Calculated change in volume per atom, distance to the site's neighbours and maximum gap near the Fermi level of point defects in crystals that contain molybdenum

Each row holds one of 10 point defects in crystals that contain molybdenum. The columns give the change in volume per atom, distance to the site's neighbours and maximum gap near the Fermi level, calculated with r2SCAN+D3(BJ) in VASP.

```
crystal     crystal structure                      defect  change in volume (%)  mean distance to neighbours (Å)  max. gap near the Fermi level (eV)
Mo2Se3S                  P3m1                    8.33% As                  -0.9                           2.5071                                 0.3
Mo2TeSe3                 P3m1  Sc-doped, cell of 24 atoms                   1.4                           2.7240                                 0.3
Mo2TeSeS2                P3m1  As-doped, cell of 24 atoms                  -1.1                           2.5381                                 0.3
W3MoSe4S4                  Pm   P-doped, cell of 24 atoms                  -0.6                           2.4037                                 0.4
MoSe2                P6_3/mmc  Ir-doped, cell of 24 atoms                   0.4                           2.5350                                 0.4
Mo4Se5S3                   Cm                       10% P                  -1.5                           2.3946                                 0.4
W2Mo2Se3S5               P3m1  Br-doped, cell of 36 atoms                   0.0                           2.6395                                 0.4
WMo3Se4S4                 R3m   P-doped, cell of 24 atoms                  -1.9                           2.4051                                 0.5
WMoS4                    Pmma   P-doped, cell of 24 atoms                  -0.8                           2.4070                                 0.6
WMoSe4                   Pmma  Cl-doped, cell of 24 atoms                  -0.5                           2.5253                                 0.7
```

As a rule, a larger distance to the site's neighbours comes with a larger change in volume per atom. The trend is clear but not strict. As-doped Mo2TeSeS2 and P-doped W3MoSe4S4 go against this tendency. As-doped Mo2TeSeS2 has the larger distance to the site's neighbours of the two (2.5381 Å against 2.4037 Å). Yet its change in volume per atom is smaller (-1.1 % against -0.6 %). Among these crystals, the change in volume per atom is largest for Sc-doped Mo2TeSe3 (1.4 %). It is smallest for P-doped WMo3Se4S4 (-1.9 %).